### Computed change in volume per atom and gap between filled and empty levels for molybdenum-doped crystals

Calculations with r2SCAN in VASP 6.6.1 provided the change in volume per atom and gap between filled and empty levels of the 18 molybdenum-doped crystals listed here.

| crystal | crystal structure | defect | change in volume (%) | gap between filled and empty levels (eV) |
|---|---|---|---|---|
| Ba2ZnWO6 | Fm-3m | Mo-doped, cell of 40 atoms | -0.2 | 2.946 |
| ZrO2 | P4_2/nmc | Mo-doped, cell of 24 atoms | -2.0 | 2.142 |
| Al2GaInO6 | R3 | Mo-doped, cell of 40 atoms | 2.9 | 0.992 |
| ZnSnP2 | I-42d | Mo-doped, cell of 40 atoms | -0.9 | 0.818 |
| ZnS | P6_3mc | Mo-doped, cell of 36 atoms | 0.5 | 0.552 |
| Si | Cmcm | Mo-doped, cell of 36 atoms | 1.2 | 0.479 |
| VSe | Cmcm | Mo-doped, cell of 32 atoms | -0.2 | 0.288 |
| CdSb2O6 | P-31m | Mo-doped, cell of 27 atoms | -0.2 | 0.231 |
| GaCuSe2 | I-42d | Mo-doped, cell of 32 atoms | 0.4 | 0.090 |
| WSi2 | P6_222 | Mo-doped, cell of 27 atoms | 0.0 | 0.081 |
| KVH3 | cubic perovskite | Mo-doped, cell of 40 atoms | 0.2 | 0.000 |
| CdS | zinc blende | Mo-doped, cell of 32 atoms | -1.0 | 0.000 |
| WS3 | ReO3 type | Mo-doped, cell of 32 atoms | 0.1 | 0.000 |
| InAs | zinc blende | Mo-doped, cell of 32 atoms | -0.7 | 0.000 |
| Nb4As3P | C2 | Mo-doped, cell of 32 atoms | -0.6 | 0.000 |
| TaNbP2 | C2 | Mo-doped, cell of 36 atoms | -0.6 | 0.000 |
| NbCu3Se4 | P-43m | Mo-doped, cell of 32 atoms | -0.4 | 0.000 |
| TaNbAsP | Pc | Mo-doped, cell of 32 atoms | -0.6 | 0.000 |

The 4 crystals that contain oxygen have a mean gap between filled and empty levels of 1.578 eV. For the others, the mean is 0.165 eV. No clear link between the gap between filled and empty levels and the change in volume per atom is apparent in these data.